Listed here are 14 crystals that contain magnesium together with their band gaps. The values come from HSE06@PBE calculations run in GPAW. Before these calculations, all structures were relaxed with PBEsol. The mean atomic mass in the table follows from the chemical formula alone.

```
crystal      structure  mean atomic mass (u)  band gap (eV)
Mg3ZnCd4Te8      I-4m2                   101           2.02
MgZn2Te3         P-4m2                    90           2.42
MgZn2Te3         I-4m2                    90           2.39
Mg4Te3Se            Pm                    70           2.87
MgZnPI            P3m1                    62           1.73
MgZnIn4O8        F-43m                    48           3.19
MgGeP2          Pna2_1                    40           2.10
MgGeP2           I-42d                    40           2.05
MgZn2GaInO6         Pm                    40           2.67
MgNb2O6         P2_1/c                    34           5.18
CaMgS2           Fd-3m                    32           3.86
CaMg3CdO5         Imm2                    31           3.89
LiMgAgC2O6          R3                    24           4.35
MgAl2O4         spinel                    20           7.06
```

At 7.06 eV, the band gap of MgAl2O4 is the largest in the set. At the other end is MgZnPI, with 1.73 eV. As a rule, the band gap is smaller where the mean atomic mass is higher, though the trend is not strict. Compare Mg4Te3Se with MgGeP2 (Pna2_1): the mean atomic mass is 70 u for Mg4Te3Se and 40 u for MgGeP2 (Pna2_1), so Mg4Te3Se has the higher mean atomic mass. Its band gap, however, is larger, 2.87 eV against 2.10 eV. Of the crystals listed, 6 contain oxygen. Their mean band gap is 4.39 eV, compared with 2.43 eV for the others.